### Calculated work function and density of states near the Fermi level of films with (0001) faces

The following values of work function and density of states near the Fermi level were calculated for 6 films with (0001) faces with PBE+rVV10L, using VASP 6.6.1. The geometries used here had been relaxed with PBE.

```
crystal      crystal structure                     film  work function (eV)  DOS within 0.2 eV of the Fermi level (states/eV per atom)
Ag(0001)                     –  14 Å, Ag at the surface               4.510                                                        0.3
TiAg2(0001)                  –  14 Å, Ti at the surface               4.496                                                        0.9
CuAg2(0001)                  –  14 Å, Cu at the surface               4.386                                                        0.3
NbGe2(0001)             P6_222                    9.1 Å               4.293                                                        0.9
Hf3Sb(0001)           P6_3/mmc                   10.3 Å               4.178                                                        0.8
InAg2(0001)                  –  14 Å, In at the surface               3.855                                                        0.3
```

Within this set, the work function does not follow the density of states near the Fermi level in any clear way.